### Computed change in volume per atom and distance to the site's neighbours of point defects in crystals that contain niobium

This page collects the change in volume per atom and distance to the site's neighbours of 10 point defects in crystals that contain niobium, as calculated with r2SCAN in VASP.

| crystal | crystal structure | defect | change in volume (%) | mean distance to neighbours (Å) |
|---|---|---|---|---|
| NbSi2C3 | P3m1 | N-doped, cell of 24 atoms | −0.9 | 1.98 |
| Ti3Nb2CN4 | C2/m | 16.7% Hf | 2.3 | 2.20 |
| NbMoCN | P3m1 | 11.1% Sb | 2.4 | 2.36 |
| HfNbCN | R3m | O-doped, cell of 28 atoms | 0.4 | 2.36 |
| Hf3NbN4 | Pm-3m | 12.5% Se | 9.1 | 2.51 |
| NbMoN2 | Imm2 | 25% S | 13.8 | 2.51 |
| TaNb3As2P2 | Cm | Ti-doped, cell of 24 atoms | −0.2 | 2.56 |
| ZrTi3NbN5 | I4mm | 10% S | 11.7 | 2.58 |
| NbFeSb | half-Heusler | Ti-doped, cell of 24 atoms | −0.2 | 2.59 |
| Nb3Al | Pm-3n | Ge-doped, cell of 32 atoms | −0.2 | 2.87 |

Ge-doped Nb3Al has the largest distance to the site's neighbours in the table, at 2.87 Å, while N-doped NbSi2C3 has the smallest distance to the site's neighbours, at 1.98 Å. Knowing the distance to the site's neighbours of a crystal in this table tells one little about its change in volume per atom. The distance to the site's neighbours of ZrTi3NbN5 with 10% S and of Ti-doped NbFeSb is nearly identical, at 2.58 Å and 2.59 Å, yet the change in volume per atom is 11.7 % for ZrTi3NbN5 with 10% S and −0.2 % for Ti-doped NbFeSb. Averaged over the 4 entries that contain carbon, the distance to the site's neighbours comes to 2.23 Å, against 2.60 Å for the remaining crystals.